This table covers 15 crystals of space group C2/m that contain oxygen. It gives their band gap on the k-point mesh, volume per atom, formation energy and net spin moment per atom, calculated with PBE+U. The program was VASP. Zero stands for any gap under 0.1 eV.

```
crystal      gap on the k-point mesh (eV)  volume per atom (Å³)  formation energy (eV/atom)  net moment per atom (μB)
Mn2Co3NiO6                           0.00                  11.9                       -1.32                     0.250
Mn4CrO8                              0.00                  12.2                       -1.99                     1.385
BaMn3Fe4O12                          0.00                  11.0                       -1.91                     0.171
Na3Mn2IrO6                           0.00                  11.6                       -1.78                     0.667
V4InO10                              0.00                  14.2                       -2.20                     0.067
Rb2Mn8O17                            0.00                  13.2                       -1.75                     0.889
Na2Cr9O19                            0.00                  11.3                       -1.94                     0.600
Li3CdFe4O8                           0.11                  10.2                       -1.76                     0.562
Cr7BiO12                             0.50                  10.6                       -2.11                     1.050
Li4Cr3NiO8                           0.55                   9.1                       -2.19                     0.625
RbNa7Co2O6                           1.31                  16.3                       -1.49                     0.000
Na3LiFe4O8                           2.13                  10.7                       -1.83                     0.000
Na3Cr2FeO6                           2.36                  10.8                       -2.11                     0.000
Sr2NiP2O8                            2.73                  14.8                       -2.92                     0.000
Li3NbNi2O6                           3.29                   9.3                       -2.21                     0.000
```

The band gap on the k-point mesh and the net spin moment per atom tend to move in opposite directions. A larger band gap on the k-point mesh usually comes with a smaller net spin moment per atom. Compare Cr7BiO12 and Mn2Co3NiO6. The band gap on the k-point mesh of Cr7BiO12 is larger: 0.50 eV against 0.00 eV. But its net spin moment per atom is larger: 1.050 μB against 0.250 μB. The mean net spin moment per atom is 0.732 μB for the 5 crystals that contain chromium, and 0.261 μB for the rest. Some of these crystals exist only as calculations. Whether all of them can be made is not shown here.